Calculated formation energy, volume per atom and density of crystals of space group P2/m

The table lists formation energy, volume per atom and density for 18 crystals of space group P2/m. All values were obtained from PBE+D3(BJ) calculations in GPAW 26.7.0.

| crystal | formation energy (eV/atom) | volume per atom (Å³) | density (g/cm³) |
|---|---|---|---|
| ZrHf2TiS8 | -1.6138 | 20.77 | 5.0 |
| Zr3TaS8 | -1.5406 | 20.72 | 4.7 |
| ZrTi3S8 | -1.4743 | 18.89 | 3.6 |
| ZrHfTiSnS8 | -1.3017 | 21.02 | 4.6 |
| HfTaSe2S2 | -1.2287 | 21.14 | 7.6 |
| ZrTiSe4 | -1.2196 | 22.25 | 5.7 |
| Zr3TaSe8 | -1.2005 | 23.22 | 6.5 |
| ZrTaSe4 | -1.0593 | 22.35 | 7.3 |
| NbSnS4 | -0.7769 | 20.98 | 4.5 |
| Zr3TaTe8 | -0.7455 | 27.23 | 7.5 |
| Zr2TiSnTe8 | -0.6088 | 28.70 | 6.6 |
| HfSn3Se8 | -0.5842 | 25.34 | 6.4 |
| Ga4Se3S3 | -0.5590 | 20.47 | 5.0 |
| HfTaTe4 | -0.5574 | 26.56 | 9.1 |
| VSnSe4 | -0.4500 | 22.34 | 6.0 |
| BiSbTe2Se | -0.2409 | 30.56 | 7.2 |
| Sb4Te3S3 | -0.2014 | 27.32 | 5.9 |
| As4Te3S3 | -0.0683 | 23.30 | 5.5 |

Densities range from 3.6 g/cm³ for ZrTi3S8 to 9.1 g/cm³ for HfTaTe4. The data show a tendency for volume per atom to be larger where density is higher. For HfTaSe2S2 and Sb4Te3S3, the trend is reversed: 7.6 g/cm³ against 5.9 g/cm³ in density, but 21.14 Å³ against 27.32 Å³ in volume per atom, so the volume per atom of HfTaSe2S2 is smaller. Dividing the mean atomic mass (in u) by the volume per atom (in Å³) and multiplying by 1.6605 yields the density in g/cm³. Down the group in the series Zr3TaS8 4.7 g/cm³, Zr3TaSe8 6.5 g/cm³, Zr3TaTe8 7.5 g/cm³, density rises at each step. A mean density of 5.2 g/cm³ is found for the 9 crystals that contain sulfur. The remaining crystals average 6.9 g/cm³. For HfTaSe2S2 and Zr3TaTe8, the densities almost coincide at 7.6 g/cm³ and 7.5 g/cm³, while the volumes per atom are 21.14 Å³ and 27.23 Å³.